This table brings together 8 films that contain selenium and reports their band gap and ionisation energy, which we compute with LDA in PySCF 2.15.1. We take the geometries from an earlier relaxation with PBEsol.

| crystal | crystal structure | film | band gap (eV) | ionisation energy (eV) |
|---|---|---|---|---|
| ZnSe(10-10) | wurtzite | 13.8 Å | 1.528 | 5.7 |
| SnPbSeS(11-20) | R3m | 8.4 Å | 0.846 | 4.7 |
| HgSe(11-20) | wurtzite | 8.7 Å | 0.768 | 5.5 |
| SnPbTeSe(11-20) | R3m | 8.8 Å | 0.706 | 4.9 |
| PbSe(001) | rock salt | 18.3 Å | 0.668 | 4.7 |
| Ge2SeS(010) | Cm | 9.6 Å | 0.573 | 5.1 |
| Sn3Se2S(10-10) | P-3m1 | 14.4 Å | 0.208 | 4.7 |
| SnSe(001) | rock salt | 8.9 Å | 0.174 | 4.3 |

- Crystals with a higher ionisation energy tend to have a larger band gap as well.
- Ge2SeS(010) and SnPbSeS(11-20) run against this trend: Ge2SeS(010) has the higher ionisation energy (5.1 eV against 4.7 eV), yet its band gap is smaller, 0.573 eV against 0.846 eV.
- Of the crystals in the table, 4 contain tin. Their mean band gap is 0.483 eV, against 0.884 eV for the remainder.